## Comparing transverse speed of sound, shear modulus and volume per atom across crystals that contain selenium

The table below lists the transverse speed of sound, shear modulus and volume per atom of 11 crystals that contain selenium, and every value in it was calculated with PET-OMat-S in UPET 0.3.1.

| crystal | structure | transverse speed of sound (km/s) | shear modulus (GPa) | volume per atom (Å³) |
|---|---|---|---|---|
| Mg3Se2S | I-4m2 | 2.407 | 16 | 25.6 |
| MnFeSe2 | P-3m1 | 2.544 | 45 | 16.2 |
| ZnCu2GeSe4 | I-4 | 2.282 | 28 | 22.5 |
| Zn3HgTe2SeS | Cm | 1.891 | 21 | 27.3 |
| Cu4SeC4S3N4 | R3m | 2.422 | 18 | 18.1 |
| ZnCdHgSe3 | C222_1 | 1.730 | 18 | 28.0 |
| Cd2Hg2SeS3 | P3m1 | 1.631 | 16 | 27.5 |
| Pb6Te2SeS3 | P2/m | 1.745 | 23 | 30.3 |
| Zn5CdSeS5 | P3m1 | 2.583 | 29 | 21.7 |
| Sn3TeSe2 | P-3m1 | 1.952 | 23 | 29.4 |
| Bi2Sb2Te3Se3 | Cm | 1.199 | 9 | 33.5 |

The shear modulus and the transverse speed of sound generally go up together here: where the shear modulus is higher, the transverse speed of sound is usually higher too. Not every pair follows the trend, however. Pb6Te2SeS3 has a higher shear modulus than Mg3Se2S, with 23 GPa compared with 16 GPa, but its transverse speed of sound of 1.745 km/s is lower than the 2.407 km/s of Mg3Se2S.